The table below lists the work function, surface energy and mean nearest-neighbour distance of 13 films that contain niobium, all calculated with LDA in VASP.

```
crystal           crystal structure    film  work function (eV)  surface energy (J/m²)  mean nearest-neighbour distance (Å)
NbW(010)                       Cmmm  11.2 Å                 4.9                    3.0                                2.720
TaNbSb2(100)                   Imm2   3.7 Å                 5.0                    1.6                                2.719
Ta2NbAl9(100)                  C2/m   8.5 Å                 4.4                    2.5                                2.671
NbWMo(010)                     Fmm2   4.5 Å                 4.8                    3.1                                2.581
NbAs(110)                    I4_1md   4.8 Å                 4.9                    1.9                                2.570
Ba2TiNbS6(10-10)              P-3m1   5.8 Å                 3.9                    0.4                                2.554
TaNbC2(110)                  P4/mmm   6.6 Å                 3.8                    1.9                                2.141
HfNbCN(11-20)                   R3m   7.9 Å                 3.8                    3.4                                2.104
HfNbN2(11-20)                 P-3m1   7.5 Å                 4.2                    3.0                                2.104
TaNbN2(11-20)                 P-6m2   5.8 Å                 4.4                    3.4                                2.089
NbW2CN2(11-20)                P-6m2   4.3 Å                 4.5                    3.6                                2.066
NbWB2(010)                     Amm2   9.6 Å                 4.7                    4.3                                2.057
NbAlN2(11-20)                  R-3m   7.2 Å                 3.9                    3.2                                2.000
```

The surface energy ranges from 0.4 J/m² for Ba2TiNbS6(10-10) up to 4.3 J/m² for NbWB2(010). On the whole, the mean nearest-neighbour distance falls as the surface energy rises: where the surface energy is higher, the mean nearest-neighbour distance is usually smaller. Not every pair follows the trend. Compare NbW(010) and Ba2TiNbS6(10-10): the surface energy is 3.0 J/m² for NbW(010) and 0.4 J/m² for Ba2TiNbS6(10-10), while the mean nearest-neighbour distance is 2.720 Å and 2.554 Å, so here the mean nearest-neighbour distance is larger for the crystal whose surface energy is higher. You will find one more exception when you look at NbWMo(010) and TaNbC2(110): the surface energy of NbWMo(010) is higher, 3.1 J/m² against 1.9 J/m², while its mean nearest-neighbour distance is still larger, 2.581 Å compared with 2.141 Å.